## Maximum shift of a host atom and outward shift of the neighbours: results for point defects in crystals that contain thorium

This table covers 8 point defects in crystals that contain thorium. Listed are maximum shift of a host atom and outward shift of the neighbours, calculated at the PET-MAD-S 1.6 level with UPET.

| crystal | crystal structure | defect | max. shift of a host atom (Å) | mean outward shift of neighbours (Å) |
|---|---|---|---|---|
| ThSi2 | I4_1/amd | Th vacancy, cell of 29 atoms | 0.07 | -0.047 |
| ThCu2 | P6/mmm | Th vacancy, cell of 35 atoms | 0.10 | -0.033 |
| ThAgPO | P4/nmm | Th vacancy, cell of 31 atoms | 0.24 | 0.237 |
| ThSiS | I4/mmm | Th vacancy, cell of 29 atoms | 0.14 | 0.036 |
| ThSi | P6_3/mmc | Th vacancy, cell of 31 atoms | 0.03 | -0.005 |
| ThGaSi | I-4m2 | Si-on-Ga antisite, cell of 30 atoms | 0.06 | -0.013 |
| ThPt2 | cubic Laves | Th vacancy, cell of 23 atoms | 0.72 | -0.114 |
| ThOsSi3 | I4mm | Si vacancy (5-fold site), cell of 24 atoms | 0.24 | 0.171 |

Outward shift of the neighbours is largest for the Th vacancy in ThAgPO (0.237 Å) and smallest for the Th vacancy in ThPt2 (-0.114 Å). The data show no consistent pattern between maximum shift of a host atom and outward shift of the neighbours.